## Mean nearest-neighbour distance, density and formation energy of crystals that contain zinc: calculated values

This table holds calculated mean nearest-neighbour distance, density and formation energy for 15 crystals that contain zinc. The calculations used revPBE and were run in SIESTA 5.4.2. Mean atomic masses are taken from the formulas and are not calculated results.

| crystal | mean nearest-neighbour distance (Å) | mean atomic mass (u) | density (g/cm³) | formation energy (eV/atom) |
|---|---|---|---|---|
| Mn4ZnO8 (C2/m) | 1.962 | 32 | 4.5 | -1.6560 |
| Mg2Zn (P-62m) | 2.974 | 38 | 3.2 | -0.0173 |
| Zn5Sn (R32) | 2.695 | 74 | 6.7 | 0.1471 |
| Zn2Cd4TeS5 (P3m1) | 2.502 | 72 | 4.6 | -0.6715 |
| Mg5ZnO6 (C2/m) | 2.150 | 24 | 3.9 | -2.3786 |
| ScZn2Ru (Heusler) | 2.735 | 69 | 7.3 | -0.2097 |
| Mg2Zn (P-6m2) | 2.930 | 38 | 3.1 | 0.0048 |
| Mg3ZnCd2O6 (C2/m) | 2.169 | 38 | 5.6 | -1.7835 |
| ZnCd3O4 (Pm-3m) | 2.365 | 58 | 7.3 | -0.9930 |
| Zn5Pb (R32) | 2.715 | 89 | 7.5 | 0.2135 |
| Mg2Zn (R32) | 2.991 | 38 | 3.2 | -0.0097 |
| Mg4ZnO5 (I4/m) | 2.146 | 24 | 4.0 | -2.3795 |
| ZnFeO2 (C2/m) | 2.141 | 38 | 6.2 | -1.1648 |
| ZnSiO3 (C2/m) | 1.789 | 28 | 4.7 | -1.8981 |
| CdZnS2 (P3m1) | 2.453 | 60 | 4.2 | -0.6568 |

Where the mean nearest-neighbour distance is larger, the formation energy is mostly higher too. An exception to this is Mg2Zn (P-62m). Its mean nearest-neighbour distance (2.974 Å) is larger than that of Zn5Sn (2.695 Å), yet its formation energy (-0.0173 eV/atom) is lower than the 0.1471 eV/atom of Zn5Sn. The same kind of exception appears when I compare Mg5ZnO6 with Mn4ZnO8. The mean nearest-neighbour distance of Mg5ZnO6 is 2.150 Å and that of Mn4ZnO8 is 1.962 Å, so Mg5ZnO6 has the larger mean nearest-neighbour distance. Even so, the formation energy of Mg5ZnO6 (-2.3786 eV/atom) is lower than that of Mn4ZnO8 (-1.6560 eV/atom). Although Mg5ZnO6 and ZnFeO2 match closely in mean nearest-neighbour distance (2.150 Å against 2.141 Å), their formation energy is clearly different (-2.3786 eV/atom against -1.1648 eV/atom). The mean nearest-neighbour distance is largest for Mg2Zn (R32) (2.991 Å) and smallest for ZnSiO3 (1.789 Å).

I expect the volumes from revPBE to be slightly larger than measured, and the densities therefore slightly too low.